# Crystals that contain gallium: minimum optical phonon frequency, transverse speed of sound, longitudinal speed of sound and volume per atom

This table presents the minimum optical phonon frequency, transverse speed of sound, longitudinal speed of sound and volume per atom of 10 crystals that contain gallium. The values were computed with PET-OMAD-S using UPET.

```
crystal            min. optical phonon at Γ (cm⁻¹)  transverse speed of sound (km/s)  longitudinal speed of sound (km/s)  volume per atom (Å³)
BaZnGaPt (R3m)                                  56                             1.582                                3.19                23.841
Ga6As (R-3m)                                    51                             2.071                                3.79                23.294
AlGa5As6 (Cm)                                   52                             2.670                                4.77                22.760
AlGa2As2P (Imm2)                                72                             2.957                                5.25                21.883
AgGaS2 (I-42d)                                  35                             2.062                                4.47                20.957
Hf2AlGa (Cmmm)                                  55                             2.490                                4.44                18.109
ScGaPd2 (Heusler)                               95                             1.764                                4.42                15.572
GaMo6Sb (Pm-3)                                 132                             3.478                                6.21                15.499
ScAlGaN3 (I4mm)                                145                             5.345                                8.89                 9.748
AlGaO3 (R3c)                                   192                             4.823                                8.57                 9.115
```

Among the crystals in the table, ScAlGaN3 has the highest longitudinal speed of sound, at 8.89 km/s, while BaZnGaPt has the lowest, at 3.19 km/s. A higher transverse speed of sound is usually accompanied by a higher longitudinal speed of sound in this table. An exception is Ga6As compared with AgGaS2. Its transverse speed of sound is higher: 2.071 km/s versus 2.062 km/s. Its longitudinal speed of sound is lower: 3.79 km/s versus 4.47 km/s. Averaged over the 5 crystals that contain aluminium, the longitudinal speed of sound is 6.38 km/s. For the remaining crystals the average is 4.42 km/s.